**Estimated Vickers hardness, volume per atom, Poisson's ratio and transverse speed of sound of crystals that contain antimony**

The table lists the estimated Vickers hardness, volume per atom, Poisson's ratio and transverse speed of sound of 11 crystals that contain antimony. All values were calculated with PBEsol in the unnamed code.

```
crystal	structure	estimated Vickers hardness (GPa)	volume per atom (Å³)	Poisson's ratio	transverse speed of sound (km/s)
GaInSb2	P3m1	3.5	31.554	0.283	2.034
GaIn3Sb2As2	P-4m2	3.4	29.864	0.304	2.010
AlGa3Sb3As	Cm	4.8	27.158	0.259	2.477
Al5InSbAs4P	Cm	5.3	24.124	0.279	2.947
Al4Sb3As	Amm2	4.7	27.521	0.271	2.735
GaBSb2	P3m1	5.9	22.750	0.263	2.568
Al3InSb3As	R3m	4.3	28.720	0.279	2.479
AlGa2Sb3	C222_1	4.6	28.751	0.257	2.443
AlGaInSb2P	C222_1	4.6	27.424	0.273	2.492
AlIn2Sb3	C222_1	3.5	32.630	0.284	2.104
AlInBSb3	Cm	4.9	26.426	0.268	2.454
```

The data show a tendency for the volume per atom and the estimated Vickers hardness to move in opposite directions. A crystal with a larger volume per atom mostly has a lower estimated Vickers hardness. AlIn2Sb3 runs against this tendency when compared with GaIn3Sb2As2. Its volume per atom is larger, with 32.630 Å³ as opposed to 29.864 Å³. Its estimated Vickers hardness, however, is higher, with 3.5 GPa as opposed to 3.4 GPa. Across the table, the volume per atom is largest for AlIn2Sb3 and smallest for GaBSb2. The two values are 32.630 Å³ and 22.750 Å³.